# Crystals of space group Cm, calculated band gap, density and volume per atom

The following table contains calculated values of the band gap, density and volume per atom for 14 crystals of space group Cm. The calculations were carried out in the unnamed code with HSE06.

```
crystal       band gap (eV)  density (g/cm³)  volume per atom (Å³)
ZrHfV4                  0.0             8.03                16.328
In3Ag3Te5Se             0.0             7.22                26.560
Zr4Si3Ge5               0.0             6.43                17.483
FeCoNi4Pt3              0.0            13.16                13.105
TaAg2Pt2                0.0            16.12                16.207
Cu2GeTe3                0.0             5.93                27.179
Al5Ga3Sb4As4            0.7             4.41                26.589
CdCu2SnSe3S             0.8             5.43                23.971
B4AsP3                  1.7             3.64                12.053
ZnCdSe2                 1.8             5.37                25.979
Zn3CdSe4                2.0             5.27                24.572
MgCdTeS                 2.1             4.29                28.666
Ba2Sr2CaO5              3.9             5.23                18.094
Mg2Zr3TiO10             5.1             4.28                12.870
```

The density is nearly the same for MgCdTeS and Mg2Zr3TiO10, at 4.29 g/cm³ and 4.28 g/cm³. Their band gap, however, is 2.1 eV and 5.1 eV. For most entries, a higher density is accompanied by a smaller band gap. This does not hold for Ba2Sr2CaO5 and B4AsP3. The density of Ba2Sr2CaO5 is higher (5.23 g/cm³ against 3.64 g/cm³), but its band gap is larger (3.9 eV against 1.7 eV). ZnCdSe2 and Al5Ga3Sb4As4 constitute a further counterexample. The higher density is obtained for ZnCdSe2, at 5.37 g/cm³ compared with 4.41 g/cm³ for Al5Ga3Sb4As4. Nevertheless, the band gap of ZnCdSe2 (1.8 eV) is larger than the 0.7 eV calculated for Al5Ga3Sb4As4. The calculations do not establish that every crystal listed can be made. Some are hypothetical and exist only on paper.